Screening films that contain tin by electron affinity and band gap

This screening covered 8 films that contain tin. Their electron affinity and band gap were computed with PBE+D3(BJ) in VASP 6.6.1 and are collected in the table. All calculations start from structures previously relaxed with PBE.

| crystal | crystal structure | film | electron affinity (eV) | band gap (eV) |
|---|---|---|---|---|
| Ge2SnPb(11-20) | R3m | 4.5 Å | 4.12 | 0.3 |
| GeSnO4(100) | P-42_1m | 9.3 Å | 6.46 | 1.5 |
| SnSiO4(110) | I4_1/amd | 9.3 Å | 6.14 | 1.7 |
| SnSeS(110) | Imma | 10.8 Å | 5.28 | 0.6 |
| ZnSnO3(100) | C2/m | 19.0 Å | 5.53 | 0.5 |
| SnO2(100) | rutile | 4.8 Å | 6.26 | 1.8 |
| SiSn(100) | Pmma | 6.3 Å, H-capped | 3.39 | 1.3 |
| Sn3PbO8(010) | Cmmm | 10.4 Å | 6.96 | 0.2 |

Of all the crystals in the table, Sn3PbO8(010) has the largest electron affinity (6.96 eV) and SiSn(100) has the smallest electron affinity (3.39 eV). No clear relation between band gap and electron affinity shows up in this table. If we split the table into crystals that contain oxygen and those that do not, the 5 in the first group have a mean electron affinity of 6.27 eV and the rest a mean of 4.26 eV.